Surface energy, density of states near the Fermi level and work function for a set of films with (010) faces

Calculations with PBE in VASP 6.6.1 were carried out for 14 films with (010) faces, and the resulting surface energy, density of states near the Fermi level and work function are tabulated below.

<table>
<tr><th>crystal</th><th>crystal structure</th><th>film</th><th>surface energy (J/m²)</th><th>DOS within 0.2 eV of the Fermi level (states/eV per atom)</th><th>work function (eV)</th></tr>
<tr><td>HfTiC2(010)</td><td>Pmmn</td><td>9.1 Å</td><td>1.6</td><td>0.158</td><td>4.15</td></tr>
<tr><td>NiPdSi2(010)</td><td>Pmn2_1</td><td>10.9 Å</td><td>1.6</td><td>0.348</td><td>4.74</td></tr>
<tr><td>Ca2WN2(010)</td><td>C2/m</td><td>7.8 Å</td><td>0.8</td><td>0.443</td><td>3.11</td></tr>
<tr><td>CuAuSn2(010)</td><td>Imm2</td><td>10.7 Å</td><td>0.9</td><td>0.477</td><td>4.43</td></tr>
<tr><td>Al2Ni3Sb2(010)</td><td>Cm</td><td>9.8 Å</td><td>1.1</td><td>0.521</td><td>4.60</td></tr>
<tr><td>ScGe(010)</td><td>Cmcm</td><td>10.1 Å</td><td>1.0</td><td>0.597</td><td>2.84</td></tr>
<tr><td>In2Ni3Sb2(010)</td><td>Cm</td><td>6.1 Å</td><td>0.9</td><td>0.611</td><td>4.43</td></tr>
<tr><td>TaVH(010)</td><td>Fdd2</td><td>9.1 Å</td><td>1.9</td><td>0.687</td><td>4.40</td></tr>
<tr><td>HfTiGe2(010)</td><td>Amm2</td><td>5.8 Å</td><td>1.6</td><td>0.814</td><td>4.04</td></tr>
<tr><td>WMo3N2(010)</td><td>Imm2</td><td>4.2 Å</td><td>1.9</td><td>0.844</td><td>3.80</td></tr>
<tr><td>W4Mo(010)</td><td>Fmmm</td><td>6.8 Å</td><td>3.2</td><td>0.946</td><td>4.83</td></tr>
<tr><td>FeCo(010)</td><td>Cmme</td><td>4.0 Å</td><td>2.2</td><td>0.979</td><td>4.78</td></tr>
<tr><td>Hf2Ti2CN(010)</td><td>Cmmm</td><td>7.6 Å</td><td>2.4</td><td>1.020</td><td>3.44</td></tr>
<tr><td>RhRu3(010)</td><td>Pmmn</td><td>8.6 Å</td><td>2.5</td><td>1.334</td><td>5.07</td></tr>
</table>

The highest density of states near the Fermi level in the table is found for RhRu3(010), at 1.334 states/eV per atom, and the lowest density of states near the Fermi level for HfTiC2(010), at 0.158 states/eV per atom. If the crystals are compared pairwise, the one with the higher density of states near the Fermi level mostly also has the higher surface energy. If In2Ni3Sb2(010) is compared with HfTiC2(010), the tendency is seen to be reversed. The density of states near the Fermi level of In2Ni3Sb2(010) (0.611 states/eV per atom) is higher than that of HfTiC2(010) (0.158 states/eV per atom), whereas its surface energy (0.9 J/m²) is lower than that of HfTiC2(010) (1.6 J/m²). Likewise, the tendency is not followed by ScGe(010) and NiPdSi2(010). For ScGe(010), a density of states near the Fermi level of 0.597 states/eV per atom is found, against 0.348 states/eV per atom for NiPdSi2(010), while the surface energy of ScGe(010) (1.0 J/m²) is lower than that of NiPdSi2(010) (1.6 J/m²).